For 10 crystals of space group P4/nmm, the formation energy, volume per atom and minimum direct gap were calculated with WC in SIESTA and are given in the table. The mean atomic mass is not a result of the calculations but follows from the formula.

| crystal | formation energy (eV/atom) | mean atomic mass (u) | volume per atom (Å³) | minimum direct gap (eV) |
|---|---|---|---|---|
| LiBeP | −0.5859 | 15.64 | 12.93 | 1.565 |
| WO3 | −2.2348 | 57.96 | 13.98 | 0.420 |
| LiBeAs | −0.4939 | 30.29 | 14.24 | 1.426 |
| YN | −1.5998 | 51.46 | 15.12 | 1.334 |
| CaCdPF | −1.9107 | 50.62 | 17.79 | 1.334 |
| LiBeBi | −0.0407 | 74.98 | 18.86 | 0.403 |
| SrCdPF | −1.9920 | 62.50 | 19.47 | 1.376 |
| BaCdPF | −2.0121 | 74.93 | 21.47 | 1.085 |
| CaLiSb | −0.9913 | 56.26 | 24.53 | 0.853 |
| CsNaSe | −0.9338 | 78.29 | 35.76 | 1.557 |

Among these crystals, the volume per atom is largest for CsNaSe (35.76 Å³) and smallest for LiBeP (12.93 Å³). Crystals with a higher mean atomic mass tend to have a larger volume per atom. WO3 and CaCdPF are one exception to this tendency: WO3 has the higher mean atomic mass (57.96 u against 50.62 u), yet its volume per atom is smaller (13.98 Å³ against 17.79 Å³). Averaged over the 3 crystals that contain beryllium, the volume per atom is 15.34 Å³. The remaining crystals average 21.16 Å³.